**Densities of states near the Fermi level across crystals that contain tantalum**

Using CP2K with optB88-vdW, we obtained the densities of states near the Fermi level of 16 crystals that contain tantalum, listed in the table below. Structures used here come from earlier relaxations with r2SCAN. The mean atomic mass column is computed from the chemical formula alone.

```
crystal	structure	DOS within 0.2 eV of the Fermi level (states/eV per atom)	mean atomic mass (u)
Ta8Pt	I4/mmm	0.726	182.5
TaSn2	I4/mcm	0.591	139.5
TaW2N3	Cm	0.445	98.4
TaWN2	Imm2	0.356	98.2
TaN	WC type	0.031	97.5
Hf2TaN3	Cm	0.496	96.7
Hf2Ta3C5	I4/mmm	0.277	96.0
TiTa2Si2	P4/mbm	0.284	93.2
Ta3Nb2N5	Amm2	0.062	79.9
TaSi2	P6_222	0.347	79.0
TiTa2MoSi4	Pmm2	0.444	77.3
Zr2TaNbSi4	P2/m	0.598	71.1
TaMo2N3	R32	0.525	69.1
TaB2	I4_1/amd	0.305	67.5
TaAl5CuMo	P4/mmm	0.425	59.4
TaSiC2	R3m	0.380	58.3
```

The density of states near the Fermi level spans from 0.031 states/eV per atom for TaN to 0.726 states/eV per atom for Ta8Pt. We find no clear link between the mean atomic mass and the density of states near the Fermi level for this set of crystals. With mean atomic masses of 97.5 u and 96.7 u, TaN and Hf2TaN3 are close in mean atomic mass. Their densities of states near the Fermi level differ clearly, at 0.031 states/eV per atom and 0.496 states/eV per atom.